Below are 7 crystals of space group Imm2 with their minimum optical phonon frequency, mean nearest-neighbour distance and maximum zone-centre phonon frequency without LO shift, as calculated in GPAW 26.7.0 with r2SCAN.

```
crystal     min. optical phonon at Γ (cm⁻¹)  mean nearest-neighbour distance (Å)  max. phonon at Γ, no LO shift (cm⁻¹)
SiGe                                  107.7                                 2.39                                468.69
SiSn                                   71.8                                 2.48                                433.44
AlGa2SbAs2                             66.8                                 2.50                                361.86
TaNbAs2                               131.9                                 2.62                                265.52
GaIn2Sb2As                             47.0                                 2.62                                226.23
ZnCd2Te3                               34.5                                 2.71                                170.80
GaIn2Sb3                               38.6                                 2.71                                205.50
```

On the whole, the mean nearest-neighbour distance and the maximum zone-centre phonon frequency without LO shift move in opposite directions: a larger mean nearest-neighbour distance tends to come with a lower maximum zone-centre phonon frequency without LO shift.